We calculated mean nearest-neighbour distance and minimum direct gap for 16 films with (110) faces that contain nitrogen with r2SCAN, using the unnamed plane-wave code, and put the results in the table below.

| crystal | crystal structure | film | mean nearest-neighbour distance (Å) | minimum direct gap (eV) |
|---|---|---|---|---|
| ScN(110) | zinc blende | 10.3 Å | 2.06 | 2.193 |
| Sc3In2N5(110) | C2/m | 9.1 Å | 2.12 | 0.998 |
| Si2N2O(110) | Cmc2_1 | 14.1 Å | 1.65 | 4.513 |
| AlN(110) | zinc blende | 4.6 Å | 1.82 | 2.717 |
| ScInN2(110) | P4/mmm | 9.1 Å | 2.22 | 0.954 |
| In2PN(110) | – | 8 Å, N at the surface | 2.27 | 0.390 |
| ScAlN2(110) | P4/mmm | 4.3 Å | 2.04 | 1.457 |
| Mg2SbN3(110) | Cmc2_1 | 15.4 Å | 1.99 | 1.571 |
| ZnCN2(110) | I-42d | 12.4 Å | 1.40 | 3.900 |
| BN(110) | zinc blende | 11.5 Å | 1.53 | 3.590 |
| Sc4InN5(110) | I4/mmm | 4.5 Å | 2.15 | 1.459 |
| GaN(110) | zinc blende | 4.9 Å | 1.87 | 2.047 |
| GaAlN2(110) | – | 8 Å, Al at the surface | 2.04 | 2.261 |
| YSc2N3(110) | I4/mmm | 4.6 Å | 2.17 | 0.783 |
| LiGe2N3(110) | Cmc2_1 | 9.6 Å | 1.83 | 2.958 |
| HfNF(110) | half-Heusler | 16.3 Å | 2.16 | 3.853 |

Mean nearest-neighbour distance and minimum direct gap mostly pull in opposite directions in this table. One exception is HfNF(110) against Mg2SbN3(110): HfNF(110) has the larger mean nearest-neighbour distance (2.16 Å versus 1.99 Å), but its minimum direct gap is larger, 3.853 eV versus 1.571 eV.